## Crystals of space group P1 that contain silicon: calculated band gaps

Below we give the band gaps for 9 crystals of space group P1 that contain silicon, as calculated with LAK in VASP 6.6.1. The geometries stem from an earlier relaxation at the r2SCAN level. Unlike the other columns, the mean atomic mass is not a calculated result. It follows from the formula alone.

| crystal | mean atomic mass (u) | band gap (eV) |
|---|---|---|
| Co2NiPdSi4 | 49 | 0.0 |
| SiGe | 50 | 0.2 |
| PtSi3P2 | 57 | 0.9 |
| Cd4Si3GeN8 | 45 | 2.1 |
| Zn4Si3GeN8 | 33 | 4.0 |
| Si2GeSnO8 | 31 | 4.0 |
| ScInSiGeO7 | 34 | 4.1 |
| HfSi2GeO8 | 36 | 4.8 |
| Mg4Si3GeN8 | 23 | 4.8 |

We split the table into the 3 crystals that contain oxygen and the others. Their mean band gap is 4.3 eV and 2.0 eV, respectively. A higher mean atomic mass mostly goes with a smaller band gap in this set. One exception is HfSi2GeO8: its mean atomic mass is higher than that of Si2GeSnO8 (36 u against 31 u), yet its band gap is larger (4.8 eV against 4.0 eV). PtSi3P2 and Co2NiPdSi4 form another exception. PtSi3P2 has the higher mean atomic mass (57 u versus 49 u), yet its band gap is larger (0.9 eV versus 0.0 eV).